Calculated values for crystals of space group Pmm2: formation energy, density, minimum direct gap and mean nearest-neighbour distance

For 17 crystals of space group Pmm2, the formation energy, density, minimum direct gap and mean nearest-neighbour distance were computed with the unnamed plane-wave code using r2SCAN. The values are collected in the table below.

| crystal | formation energy (eV/atom) | density (g/cm³) | minimum direct gap (eV) | mean nearest-neighbour distance (Å) |
|---|---|---|---|---|
| BaSrHf2O6 | -3.64 | 7.9 | 4.5 | 2.24 |
| Ba2SrZr3O9 | -3.58 | 5.9 | 4.0 | 2.25 |
| Zr3TiO8 | -3.56 | 5.6 | 3.2 | 2.00 |
| BaSrHfTiO6 | -3.53 | 6.8 | 3.0 | 2.12 |
| MgZn5S6 | -1.10 | 3.7 | 2.8 | 2.34 |
| HfTi2Pb3O9 | -2.61 | 8.6 | 2.6 | 2.02 |
| Ti2SnPb3O9 | -2.22 | 8.3 | 2.5 | 2.03 |
| TaPb2BiO6 | -1.83 | 8.9 | 2.0 | 2.08 |
| Ta2NbVO10 | -2.78 | 6.6 | 1.9 | 1.88 |
| Al3InAsP3 | -0.61 | 3.4 | 1.9 | 2.41 |
| Zr3TiS8 | -1.64 | 3.3 | 1.4 | 2.44 |
| SrZr2PbS6 | -1.62 | 4.3 | 1.3 | 2.55 |
| RbScSeO | -2.13 | 3.5 | 1.0 | 2.36 |
| Zr3TiSe8 | -1.38 | 4.8 | 0.9 | 2.57 |
| GaInAsP | -0.41 | 5.0 | 0.7 | 2.46 |
| NaLiSb2Se4 | -0.69 | 4.9 | 0.4 | 2.76 |
| In3As2P | -0.38 | 5.3 | 0.4 | 2.60 |

Broadly speaking, minimum direct gap and formation energy move in opposite directions: the crystals whose minimum direct gap is larger mostly show a lower formation energy. A comparison of MgZn5S6 with RbScSeO runs the other way. With 2.8 eV against 1.0 eV, the minimum direct gap of MgZn5S6 is larger, while its formation energy, -1.10 eV/atom against -2.13 eV/atom, is higher. Another departure concerns Al3InAsP3, whose minimum direct gap of 1.9 eV is larger than the 0.9 eV of Zr3TiSe8. Even so, the formation energy of Al3InAsP3 (-0.61 eV/atom) is higher than that of Zr3TiSe8 (-1.38 eV/atom). A clear trend appears in Zr3TiO8 3.2 eV, Zr3TiS8 1.4 eV, Zr3TiSe8 0.9 eV: with each step down the group, the minimum direct gap decreases.